## Calculated maximum atomic spin moment and layer spacing of sheets that contain oxygen

Values of maximum atomic spin moment and layer spacing were computed with PBE+D3(BJ) in VASP for 9 sheets that contain oxygen. They are listed below.

\begin{tabular}{lrrr}
\hline
crystal & form & max. spin moment of an atom (μB) & layer spacing (Å) \\
\hline
Mn2CrO6 & 2 layers & 2.808 & 4.6511 \\
V2CO2 & 3 layers & 0.418 & 6.2901 \\
V2BrClO2 & 2 layers & 1.914 & 8.1178 \\
MnC2O6 & 2 layers & 2.893 & 4.8967 \\
VBrO & 2 layers & 1.884 & 8.3481 \\
CuH2SO5 & 2 layers & 0.623 & 5.0697 \\
CoO2 & parallel, O over O & 0.744 & 4.7419 \\
CoSO & 2 layers & 0.110 & 4.5735 \\
CrCo3O8 & 2 layers & 1.362 & 4.5249 \\
\hline
\end{tabular}

Comparing the maximum atomic spin moment with the layer spacing for these crystals gives no clear relation.